For 9 molybdenum-doped crystals I calculated the change in volume per atom, maximum atomic spin moment, substitution energy and maximum gap near the Fermi level with PBE, running the calculations in VASP. The results are in the table that follows.

| crystal | crystal structure | defect | change in volume (%) | max. spin moment of an atom (μB) | substitution energy (eV) | max. gap near the Fermi level (eV) |
|---|---|---|---|---|---|---|
| LiBiF6 | R-3 | Mo-doped, cell of 32 atoms | 0.1 | 0.27 | -4.24 | 2.4 |
| Sb2AsPO10 | C2 | Mo-doped, cell of 28 atoms | 1.0 | 0.79 | -1.90 | 2.0 |
| Sc2AlInO6 | R3 | Mo-doped, cell of 40 atoms | -0.9 | 2.25 | 0.43 | 2.3 |
| GaInO3 | R32 | Mo-doped, cell of 40 atoms | -0.4 | 2.26 | 0.67 | 1.6 |
| VCu3S4 | P-43m | Mo-doped, cell of 32 atoms | 1.0 | 0.46 | 1.97 | 0.9 |
| TaNbO5 | Cm | Mo-doped, cell of 28 atoms | -0.3 | 0.77 | 2.99 | 1.5 |
| Ba3SrNb2O9 | P-3m1 | Mo-doped, cell of 30 atoms | -0.8 | 0.69 | 3.04 | 2.1 |
| KNbF6 | P4_2/mcm | Mo-doped, cell of 32 atoms | -0.2 | 0.82 | 4.03 | 3.8 |
| ScAl2InO6 | R3 | Mo-doped, cell of 40 atoms | 0.6 | 2.42 | 5.96 | 2.6 |

The mean change in volume per atom is -0.4 % for the 3 crystals that contain niobium and 0.2 % for all other crystals here. In this table I see no clear relation between the maximum atomic spin moment and the change in volume per atom. For these neutral defects, the energies refer to atoms exchanged with the pure elements.